We report the lattice parameter a, minimum direct gap and density of 6 crystals of space group Fm-3m. The values were obtained from revPBE calculations in VASP 6.6.1. The mean atomic mass follows from the formula alone and does not come from the calculations.

```
crystal    mean atomic mass (u)  a (Å)  minimum direct gap (eV)  density (g/cm³)
Sr2TiGeO6                    39  7.842                    2.652              5.4
Sr2HfGeO6                    52  8.019                    4.016              6.7
Sr2ZrGeO6                    44  8.053                    3.993              5.5
Sr2HfSnO6                    57  8.296                    3.651              6.6
Sr2ZrHfO6                    54  8.361                    3.502              6.1
Sr2HfPbO6                    66  8.465                    2.127              7.2
```

A higher mean atomic mass generally goes with a larger lattice parameter a, although not in every case. Sr2HfGeO6 and Sr2ZrGeO6 run against this tendency. Sr2HfGeO6 has the higher mean atomic mass of the two (52 u against 44 u), yet its lattice parameter a is smaller (8.019 Å against 8.053 Å). revPBE tends to give slightly too large volumes. This makes the calculated densities slightly too low.